## Calculated distance to the site's neighbours, density of states near the Fermi level and substitution energy of palladium-doped crystals

For 7 palladium-doped crystals, the table gives the distance to the site's neighbours, density of states near the Fermi level and substitution energy as calculated with PBEsol in the unnamed code.

\begin{tabular}{lrrrrr}
\hline
crystal & crystal structure & defect & mean distance to neighbours (Å) & DOS within 0.4 eV of the Fermi level (states/eV per atom) & substitution energy (eV) \\
\hline
AlRu & CsCl type & Pd-doped, cell of 32 atoms & 2.6199 & 0.72 & -1.0 \\
Nb & bcc & Pd-doped, cell of 32 atoms & 2.8329 & 1.30 & -0.8 \\
AlInIr6 & P4/mmm & Pd-doped, cell of 32 atoms & 2.7911 & 0.95 & -0.6 \\
Pt3Rh & P4/mmm & Pd-doped, +2.4\% biaxial strain in the (001) plane, cell of 32 atoms & 2.7616 & 1.60 & 0.0 \\
Ni3Si & Cu3Au type & Pd-doped, cell of 32 atoms & 2.5117 & 0.63 & 0.4 \\
BaPtSi3 & I4mm & Pd-doped, cell of 25 atoms & 2.4823 & 0.32 & 0.6 \\
NbN & NiAs type & Pd-doped, cell of 36 atoms & 2.3525 & 0.25 & 3.9 \\
\hline
\end{tabular}

The highest substitution energy belongs to Pd-doped NbN, with 3.9 eV. At the other end, the substitution energy of Pd-doped AlRu is lowest, with -1.0 eV. The distance to the site's neighbours and the substitution energy run in opposite directions, with a larger distance to the site's neighbours generally going with a lower substitution energy. Compared with Pd-doped AlRu, Pd-doped AlInIr6 has a larger distance to the site's neighbours (2.7911 Å against 2.6199 Å) but a higher substitution energy (-0.6 eV against -1.0 eV), contrary to the trend.

The energies given here are for neutral defects, with the pure elements as the source and sink of atoms.